Screening of crystals of space group Pm that contain tellurium: lattice parameter b, formation energy and mean nearest-neighbour distance

For each of 14 crystals of space group Pm that contain tellurium, the lattice parameter b, formation energy and mean nearest-neighbour distance given in the table were obtained from PBE+D3(BJ) calculations carried out with VASP 6.6.1.

```
crystal        b (Å)  formation energy (eV/atom)  mean nearest-neighbour distance (Å)
Bi2Sb2TeSe5    4.127                     -0.3138                                2.875
Mo4Te2Se3S3    3.282                     -0.6792                                2.485
Re4Te3SeS4     3.115                     -0.2179                                2.470
ZrHfTe2S2      3.743                     -1.2571                                2.647
Bi4Sb4Te6Se5S  4.195                     -0.2746                                2.959
Sb8Te3Se2S7    3.960                     -0.2687                                2.620
HfWMo2Te8      3.479                     -0.2802                                2.755
GaInTe2        4.189                     -0.2755                                2.652
W3SnTe2Se6     3.406                     -0.1997                                2.588
GaCuTeS        3.532                     -0.1375                                2.381
Ti4Te2Se3S3    3.434                     -0.9983                                2.510
Bi3SbTe5Se     4.311                     -0.2164                                3.012
Hf4TeSe6S      3.715                     -1.3098                                2.645
Ga2In6Te3Se5   4.073                     -0.3797                                2.649
```

With a lattice parameter b of 4.311 Å, Bi3SbTe5Se stands at the top of the set. Re4Te3SeS4 stands at the bottom, with 3.115 Å. The data suggest a general tendency: where the mean nearest-neighbour distance is larger, the lattice parameter b is usually larger too. One departure from the trend concerns HfWMo2Te8 and Sb8Te3Se2S7. With 2.755 Å against 2.620 Å, HfWMo2Te8 has the larger mean nearest-neighbour distance, but its lattice parameter b (3.479 Å) is smaller than that of Sb8Te3Se2S7 (3.960 Å). Averaged over the 3 crystals that contain bismuth, the lattice parameter b is 4.211 Å. The remaining crystals average 3.630 Å.